**Crystals that contain vanadium: mean nearest-neighbour distance and density**

For 15 crystals that contain vanadium I have computed the mean nearest-neighbour distance and density with PBEsol, using Quantum ESPRESSO 7.5. The results are collected in the table below.

```
crystal            structure  mean nearest-neighbour distance (Å)  density (g/cm³)
VBO4                     I-4                                 1.50            2.336
TiVO4                 P2_1/m                                 1.79            2.831
TaNbVSbO10                Pm                                 1.83            4.669
TaVCdO6                   Cm                                 1.85            6.508
VN                  wurtzite                                 1.85            5.203
TaNb2V3N6               P31m                                 1.89            7.202
NaVMnF6               P4_2nm                                 1.99            3.525
SrVN2                 P2_1/c                                 1.99            4.764
Sr2VAlO6              P4/mmm                                 2.02            5.298
Li2VMoO4                C2/m                                 2.02            5.512
TaVN                    P3m1                                 2.05           11.529
SrVO3       cubic perovskite                                 2.06            5.593
V6GePb                 P-6m2                                 2.59            8.427
TiVRe                   Imma                                 2.65           10.480
VTe                     Cmcm                                 2.75            7.151
```

Of the crystals in the table, VTe has the largest mean nearest-neighbour distance, 2.75 Å, and VBO4 the smallest, 1.50 Å. I find that density and mean nearest-neighbour distance tend to rise together: where the density is higher, the mean nearest-neighbour distance is usually larger as well. A counterexample: TaVN (density 11.529 g/cm³, mean nearest-neighbour distance 2.05 Å) and VTe (density 7.151 g/cm³, mean nearest-neighbour distance 2.75 Å). The density of TaVN is higher, yet its mean nearest-neighbour distance is smaller.